For 15 crystals of space group Cmc2_1, the density and volume per atom were calculated with PBEsol using VASP, and the results are collected in the following table. Unlike the other columns, the mean atomic mass does not come from the calculations. It is fixed by the formula of each crystal. Calculations of this kind do not show whether all of these crystals can actually be made, and some of them exist only on paper.

```
crystal	density (g/cm³)	mean atomic mass (u)	volume per atom (Å³)
YAl2N3	4.14	31	12.362
Cs2Te3	5.06	130	42.594
MgZnCdO3	5.29	42	13.085
MgZnCd2O4	5.65	47	13.907
Ga3As2N	5.72	62	18.051
Ba2InSbSe5	5.73	101	29.156
Ba2PbP2	5.78	109	31.242
GeSnSe2	5.91	87	24.520
Zr2NiPtSi4	7.34	69	15.509
ScZr2HfN	7.57	84	18.415
MoSbP	7.87	83	17.495
NiAs	8.00	67	13.871
CoAs	8.41	67	13.216
PdBi	12.54	158	20.876
ZrW2N3	13.08	83	10.598
```

The volume per atom and the mean atomic mass broadly rise together. Where the volume per atom is larger, the mean atomic mass is usually higher too. The trend does not hold for every pair. For MgZnCd2O4 the volume per atom is 13.907 Å³, larger than the 10.598 Å³ of ZrW2N3, but the mean atomic mass of MgZnCd2O4 is 47 u, which is lower than the 83 u found for ZrW2N3. Of the crystals listed, Cs2Te3 has the largest volume per atom (42.594 Å³), while the smallest volume per atom belongs to ZrW2N3 (10.598 Å³).